# Results for crystals that contain copper: Young's modulus and bulk modulus

This section reports calculated values of the Young's modulus and bulk modulus for 8 crystals that contain copper. All calculations were carried out in VASP 6.6.1 at the PBEsol level.

| crystal | Young's modulus (GPa) | bulk modulus (GPa) |
|---|---|---|
| CuRu3 (Cu3Au type) | 305 | 283 |
| Cu2PtRh (I4/mmm) | 179 | 222 |
| CoCu3 (Cmmm) | 187 | 180 |
| CaCuO2 (P4/mmm) | 180 | 134 |
| Ca2CuO3 (Immm) | 173 | 123 |
| Al3Cu2Sn (Fmm2) | 134 | 101 |
| BaSrCu4O4 (I-4m2) | 67 | 80 |
| LiCuS (half-Heusler) | 114 | 77 |

- The crystals CuRu3 and LiCuS mark the two ends of the range in bulk modulus, with 283 GPa and 77 GPa, respectively.
- Crystals with a higher bulk modulus tend to have a higher Young's modulus as well, although the relation is not strict.
- The trend does not hold for all pairs. The bulk modulus of Cu2PtRh is higher than that of CoCu3 (222 GPa against 180 GPa), but its Young's modulus is lower (179 GPa against 187 GPa).